**Computed formation energy, density and volume per atom of crystals that contain lead**

Using VASP 6.6.1 with r2SCAN, we calculated the formation energy, density and volume per atom of 7 crystals that contain lead. Here are the numbers.

```
crystal      structure  formation energy (eV/atom)  density (g/cm³)  volume per atom (Å³)
Na4Li8Hg3Pb      Pm-3m                       −0.24            4.877                 20.35
CsPbIF2         P4/mmm                       −2.09            5.150                 32.57
SiSnPb            P3m1                        0.25            6.124                 32.00
Ge6SnPb5         P-4m2                        0.22            6.968                 31.59
CdWPb2O6          Imm2                       −1.74            8.950                 14.97
Ta3Ge2PbC2        Cmm2                        0.43            9.569                 19.94
Ru4Si3Pb            R3                       −0.22            9.858                 14.65
```

There is a tendency for a larger volume per atom to come with a lower density, with some exceptions. One exception is SiSnPb compared with Na4Li8Hg3Pb: SiSnPb has the larger volume per atom of the two (32.00 Å³ against 20.35 Å³), yet its density is higher (6.124 g/cm³ against 4.877 g/cm³). SiSnPb is the denser of the two even though it has the larger volume per atom. The reason is that its atoms are heavier on average, 118.00 u against 59.78 u for Na4Li8Hg3Pb. Of all the crystals listed, Ru4Si3Pb has the highest density at 9.858 g/cm³, while Na4Li8Hg3Pb has the lowest at 4.877 g/cm³.